## Table of Young's modulus, maximum zone-centre phonon frequency without LO shift, longitudinal speed of sound and transverse speed of sound for crystals that contain silicon

The table below lists the Young's modulus, maximum zone-centre phonon frequency without LO shift, longitudinal speed of sound and transverse speed of sound of 10 crystals that contain silicon, calculated with PET-OMat-S in UPET 0.3.1.

```
crystal,structure,Young's modulus (GPa),"max. phonon at Γ, no LO shift (cm⁻¹)",longitudinal speed of sound (km/s),transverse speed of sound (km/s)
ZnSiSb2,R3m,46.42,338.1,3.73,1.894
Ni5Pd3Si2Ge2,P3m1,94.28,348.6,4.48,1.992
CoNi2Mo2Si4,P3m1,143.16,370.0,6.19,2.890
Li2La2GaSi2,Cmc2_1,93.41,423.4,4.84,2.896
Co3RuSi8,C2/m,132.37,355.0,6.57,3.077
Si2GeC,P-4m2,135.01,598.2,6.93,3.689
Zr2WSi2,P4/mbm,279.55,435.4,6.22,3.743
Ti3Co3Si2Ge,P-6,227.94,408.2,6.82,3.767
NbWMoSi6,I4mm,350.90,415.5,7.38,4.536
VSi5SnC5,Cm,270.61,888.3,8.59,5.110
```

- Of all entries, VSi5SnC5 has the highest maximum zone-centre phonon frequency without LO shift (888.3 cm⁻¹) and ZnSiSb2 the lowest (338.1 cm⁻¹).
- As a rule, though not without exception, a crystal with a higher maximum zone-centre phonon frequency without LO shift also has a higher transverse speed of sound.
- Compare Si2GeC and NbWMoSi6: the maximum zone-centre phonon frequency without LO shift is 598.2 cm⁻¹ for Si2GeC and 415.5 cm⁻¹ for NbWMoSi6, so Si2GeC has the higher maximum zone-centre phonon frequency without LO shift. Its transverse speed of sound, however, is lower: 3.689 km/s against 4.536 km/s.
- Compare Li2La2GaSi2 and NbWMoSi6. Their maximum zone-centre phonon frequencies without LO shift are close (423.4 cm⁻¹ and 415.5 cm⁻¹), while their transverse speeds of sound are not (2.896 km/s and 4.536 km/s).